**Surface energy and minimum direct gap of films that contain tin**

We look at the surface energy and minimum direct gap of 6 films that contain tin. The numbers are calculated, not measured. The method is PBE, and the program is VASP.

```
crystal           crystal structure    film  surface energy (J/m²)  minimum direct gap (eV)
Sn2SeS(100)                  Pmn2_1   8.2 Å                  0.306                      1.0
SnTe(110)                 rock salt   4.5 Å                  0.148                      0.9
Ge2Sn2Te3Se(010)                 Cm  10.8 Å                  0.249                      0.7
CdSnSbP(11-20)                  R3m   8.7 Å                  0.433                      0.6
Sn2PbS3(10-10)                P-3m1   3.6 Å                  0.339                      0.6
Si6SnC(11-20)                   R3m   3.8 Å                  0.773                      0.6
```

The surface energy is highest for Si6SnC(11-20) (0.773 J/m²). It is lowest for SnTe(110) (0.148 J/m²). The minimum direct gap and the surface energy tend to move in opposite directions. A larger minimum direct gap mostly comes with a lower surface energy. One exception is Sn2SeS(100) against SnTe(110). Sn2SeS(100) has the larger minimum direct gap (1.0 eV against 0.9 eV). Yet its surface energy is higher: 0.306 J/m² against 0.148 J/m².